Let's start with the table. It holds the work function and density of states near the Fermi level of 9 films with (110) faces, all computed with LDA in SIESTA. These calculations use structures that were relaxed with a different method, PBEsol.

```
crystal        crystal structure    film  work function (eV)  DOS within 0.2 eV of the Fermi level (states/eV per atom)
Ta2N(110)               I4_1/amd   4.6 Å                3.63                                                      0.853
TaNbRu2(110)              P4/mmm   6.4 Å                4.56                                                      0.842
WSi2(110)                 I4/mmm   6.8 Å                4.45                                                      0.691
NiIrSi2(110)                Pmm2   4.5 Å                5.15                                                      0.540
Al4Ni3Pt(110)             P4/mmm   8.2 Å                4.77                                                      0.422
LiGa2Ir(110)             Heusler   8.5 Å                4.12                                                      0.398
ZrHfN2(110)               P4/mmm   9.1 Å                2.30                                                      0.364
Al2CoIr(110)             Heusler  16.5 Å                5.01                                                      0.364
AlCu(110)                 P4/mmm   4.0 Å                4.49                                                      0.354
```

Of all the crystals here, Ta2N(110) has the highest density of states near the Fermi level, at 0.853 states/eV per atom, and AlCu(110) has the lowest, at 0.354 states/eV per atom. Sorting by work function tells you little about the density of states near the Fermi level. The two don't follow each other in any obvious way in this set.

WSi2(110) and AlCu(110) have nearly the same work function, 4.45 eV and 4.49 eV, but their density of states near the Fermi level differs clearly: 0.691 states/eV per atom against 0.354 states/eV per atom. For the 3 crystals that contain aluminium, the density of states near the Fermi level averages 0.380 states/eV per atom, compared with 0.615 states/eV per atom for the remaining ones.